For 11 films that contain silicon we ran PBE calculations in Quantum ESPRESSO. The table shows the resulting density of states near the Fermi level and work function.

| crystal | crystal structure | film | DOS within 0.2 eV of the Fermi level (states/eV per atom) | work function (eV) |
|---|---|---|---|---|
| NiSi(001) | P2_13 | 6.8 Å | 0.4 | 4.60 |
| PdPtSi(110) | half-Heusler | 4.1 Å | 0.4 | 5.12 |
| VCoNiSi6(100) | I4mm | 7.2 Å | 0.5 | 4.61 |
| HfSiTe(100) | P4/nmm | 9.1 Å | 0.6 | 4.21 |
| ZrHfSi2(010) | Pmc2_1 | 15.9 Å | 0.6 | 3.86 |
| VSi(010) | Amm2 | 9.0 Å | 0.6 | 4.08 |
| WSiGe(001) | C2/m | 6.1 Å | 0.7 | 4.77 |
| Ba3Al2Si2(010) | Immm | 12.8 Å | 0.7 | 3.09 |
| WSi2(100) | I4/mmm | 6.5 Å | 0.7 | 4.95 |
| Rh2SiGe(100) | Pmn2_1 | 4.8 Å | 0.8 | 4.78 |
| TiRuSi(001) | – | 7 Å, Si at the surface | 1.1 | 3.63 |

In this table there is no clear relation between density of states near the Fermi level and work function. The work function ranges from 3.09 eV for Ba3Al2Si2(010) up to 5.12 eV for PdPtSi(110).